For 11 crystals that contain iron, the Debye temperature, minimum optical phonon frequency and elastic constant C33 were calculated with MACE-MPA-0 using MACE. The results are tabulated below. Mean atomic masses were taken from the chemical formulas, not from the calculations.

```
crystal     structure  elastic Debye temperature (K)  min. optical phonon at Γ (cm⁻¹)  C33 (GPa)  mean atomic mass (u)
MnFe7           P-6m2                          492.3                            57.64      407.7                 55.73
Fe4Ni            I4/m                          452.5                           163.02      231.4                 56.41
Fe4Ni            R-3m                          454.0                           169.68      321.5                 56.41
MgGa6Fe6       P6/mmm                          400.7                            74.36      248.8                 59.82
Ti2FeRu        P4/mmm                          509.8                           155.36      378.0                 63.16
Ga2Fe          P4/mmm                          326.7                            95.64      144.3                 65.10
InFeCo2        P4/mmm                          400.8                           130.77      159.6                 72.13
FeCo2Ni4Pt      P-4m2                          453.5                           118.36      296.6                 75.45
FeCo3Ni3Pt      P-4m2                          447.8                           117.23      298.5                 75.48
Fe5CoTe6        P-3m1                          296.9                            48.97      122.3                 91.98
Fe2Ni3Au3       P-4m2                          275.4                            66.31      214.2                109.83
```

Across the table, the Debye temperature ranged from 275.4 K for Fe2Ni3Au3 to 509.8 K for Ti2FeRu. Where the elastic constant C33 was higher, the Debye temperature was usually higher too. Against this, Fe2Ni3Au3 had a higher elastic constant C33 than Ga2Fe (214.2 GPa and 144.3 GPa), while its Debye temperature was lower (275.4 K and 326.7 K).